**Computed effective hole mass and minimum direct gap of crystals of four elements**

For 10 crystals of four elements we compute the effective hole mass and minimum direct gap with PBEsol+U in SIESTA 5.4.2. The table gives the values. The crystal structures stem from an earlier relaxation with r2SCAN. The column for the mean atomic mass follows from each formula and needs no calculation.

```
crystal,structure,mean atomic mass (u),hole mass (mₑ),minimum direct gap (eV)
Mg4HfTiSe8,P222_1,68.24,0.5,0.89
CaMnSbF,P4/nmm,58.94,0.5,1.05
TaNbAs2O10,Pm,41.69,1.7,1.08
TaNbV2O10,Pm,38.27,2.0,1.42
TaNbSb2O10,Pm,48.38,1.9,1.76
TaNbP2O10,Pm,35.41,2.7,1.99
Ca3HfTiO7,I4mm,38.22,1.3,2.57
SrCa2Ti3O9,Amm2,30.36,1.2,2.66
HfTiPb2O6,Amm2,73.68,0.5,2.74
BaZr2PbO6,Amm2,62.30,0.8,3.22
```

Going down the group in the series TaNbP2O10 2.7 mₑ, TaNbAs2O10 1.7 mₑ, TaNbSb2O10 1.9 mₑ, we see no steady trend in the effective hole mass. In most cases a higher mean atomic mass comes with a smaller effective hole mass. A comparison of TaNbV2O10 and SrCa2Ti3O9 runs against this tendency. TaNbV2O10 has the higher mean atomic mass of the two (38.27 u against 30.36 u), while its effective hole mass (2.0 mₑ) is larger than that of SrCa2Ti3O9 (1.2 mₑ).